Exercise: distance to the site's neighbours, gap between filled and empty levels, substitution energy and change in volume per atom of germanium-doped crystals

We consider 6 germanium-doped crystals. For each of them, distance to the site's neighbours, gap between filled and empty levels, substitution energy and change in volume per atom were calculated with r2SCAN, using VASP.

| crystal | crystal structure | defect | mean distance to neighbours (Å) | gap between filled and empty levels (eV) | substitution energy (eV) | change in volume (%) |
|---|---|---|---|---|---|---|
| GaInTe2 | I4/mcm | Ge-doped, cell of 32 atoms | 2.703 | 0.000 | 1.221 | 0.134 |
| Al3AsPN | Imm2 | Ge-doped, cell of 30 atoms | 2.350 | 0.000 | 1.876 | 0.223 |
| Al2AsP | R3m | Ge-doped, cell of 28 atoms | 2.494 | 0.174 | 2.322 | 0.733 |
| LuAl2BiO6 | R3 | Ge-doped, cell of 40 atoms | 2.161 | 0.973 | 1.144 | -0.770 |
| BeAg2SnS4 | I-4 | Ge-doped, cell of 32 atoms | 2.245 | 1.523 | 0.140 | -1.761 |
| Hf3Si3N8 | C2 | Ge-doped, cell of 28 atoms | 1.941 | 2.240 | 1.771 | 1.266 |

- Some crystals here contain aluminium, namely 3 of them. Their gap between filled and empty levels averages 0.382 eV. The rest average 1.254 eV.
- Next we compare the gap between filled and empty levels with the distance to the site's neighbours. Crystals with a larger gap between filled and empty levels mostly have a smaller distance to the site's neighbours.
- Ge-doped Al2AsP and Ge-doped Al3AsPN run against this tendency. Although Ge-doped Al2AsP has the larger gap between filled and empty levels (0.174 eV, compared with 0.000 eV for Ge-doped Al3AsPN), its distance to the site's neighbours of 2.494 Å is larger than the 2.350 Å of Ge-doped Al3AsPN.

The defects have no net charge. Atoms removed or added are exchanged with the pure elements.